The table covers 10 crystals that contain ruthenium. Its columns give the volume per atom and maximum zone-centre phonon frequency without LO shift, computed with optB88-vdW in CP2K 2026.2.

| crystal | structure | volume per atom (Å³) | max. phonon at Γ, no LO shift (cm⁻¹) |
|---|---|---|---|
| TaRu | CsCl type | 15.899 | 128 |
| RuSi2 | fluorite | 15.539 | 241 |
| NbRu3 | Cu3Au type | 14.959 | 195 |
| IrRuSiGe | P4mm | 14.148 | 365 |
| CoIrRuW | Pmmm | 13.629 | 225 |
| SrRu2O6 | P-31m | 13.887 | 639 |
| RuB2 | Pmmn | 9.146 | 797 |
| TiAlIrRu | P4mm | 14.219 | 395 |
| NbRu | CsCl type | 15.974 | 111 |
| SrRuN2 | P4/nmm | 14.691 | 694 |

On the whole, a crystal with a larger volume per atom has a lower maximum zone-centre phonon frequency without LO shift. This is a tendency, not a law. Compare SrRuN2 and CoIrRuW. SrRuN2 has the larger volume per atom, 14.691 Å³ against 13.629 Å³. But its maximum zone-centre phonon frequency without LO shift, 694 cm⁻¹, is higher than the 225 cm⁻¹ of CoIrRuW.

Compare NbRu3 and SrRuN2. The volume per atom is nearly equal, 14.959 Å³ against 14.691 Å³, but the maximum zone-centre phonon frequency without LO shift is not: 195 cm⁻¹ for NbRu3, 694 cm⁻¹ for SrRuN2. Of all the crystals here, RuB2 has the highest maximum zone-centre phonon frequency without LO shift: 797 cm⁻¹. At the other end sits NbRu, with 111 cm⁻¹.

Not all of these crystals are known to be makeable. Some exist only on paper, and these calculations do not settle the matter.